# Point defects in crystals that contain lithium: calculated maximum gap near the Fermi level and defect formation energy

The table below lists the maximum gap near the Fermi level and defect formation energy of 8 point defects in crystals that contain lithium, as calculated with r2SCAN in GPAW.

```
crystal     crystal structure                                            defect  max. gap near the Fermi level (eV)  defect formation energy (eV)
LiBr                 wurtzite                      Li vacancy, cell of 35 atoms                                 5.6                           4.9
LiC                      Immm                 Li interstitial, cell of 33 atoms                                 3.6                           0.6
NaLi3S2                 Fd-3m                  S interstitial, cell of 25 atoms                                 2.2                           2.8
CaLiP                   P-62m                      Li vacancy, cell of 26 atoms                                 1.8                           2.3
KLi2PS4                 I-42m                Li-on-P antisite, cell of 32 atoms                                 2.3                           3.0
Li2In2SeS3                 C2  Se-on-S antisite (site 2 of 2), cell of 48 atoms                                 2.5                           0.2
NaLi3H4                 Pm-3m                      Na vacancy, cell of 31 atoms                                 4.1                           3.3
Li2S             antifluorite                       S vacancy, cell of 47 atoms                                 2.2                           5.3
```

The defect formation energy and the maximum gap near the Fermi level of these crystals do not appear to be related in any clear way. A mean maximum gap near the Fermi level of 2.3 eV is obtained for the 4 crystals that contain sulfur, against 3.8 eV for all others. All defects considered are neutral. Their energies are given for atoms exchanged with the pure elements.